# Calculated minimum optical phonon frequency and Debye temperature across crystals of two elements

Here are 9 crystals of two elements with their minimum optical phonon frequency and Debye temperature. None of these numbers were measured. They come from PET-MAD-S 1.6+D3(BJ) calculations run in UPET.

| crystal | structure | min. optical phonon at Γ (cm⁻¹) | elastic Debye temperature (K) |
|---|---|---|---|
| GaN | wurtzite | 142 | 623.10 |
| Sn3N4 | P31c | 66 | 366.52 |
| InN | wurtzite | 87 | 374.78 |
| MgTe | wurtzite | 40 | 187.89 |
| ScN | P6_3/mmc | 274 | 599.89 |
| RuP2 | Pnnm | 168 | 610.87 |
| BN | wurtzite | 464 | 1881.37 |
| ZnO | wurtzite | 90 | 389.25 |
| AlN | wurtzite | 249 | 941.11 |

BN has the highest minimum optical phonon frequency in the table, at 464 cm⁻¹. MgTe has the lowest, at 40 cm⁻¹. In most cases, the crystal with the higher Debye temperature also has the higher minimum optical phonon frequency. Not every crystal fits. GaN has a higher Debye temperature than ScN, 623.10 K against 599.89 K. Yet its minimum optical phonon frequency is lower, 142 cm⁻¹ against 274 cm⁻¹. Look at BN 464 cm⁻¹, AlN 249 cm⁻¹, GaN 142 cm⁻¹, InN 87 cm⁻¹. Only one element changes, down a single group, and the minimum optical phonon frequency goes down every time. On average, the minimum optical phonon frequency is 214 cm⁻¹ for the 6 crystals that contain nitrogen, and 99 cm⁻¹ for the others.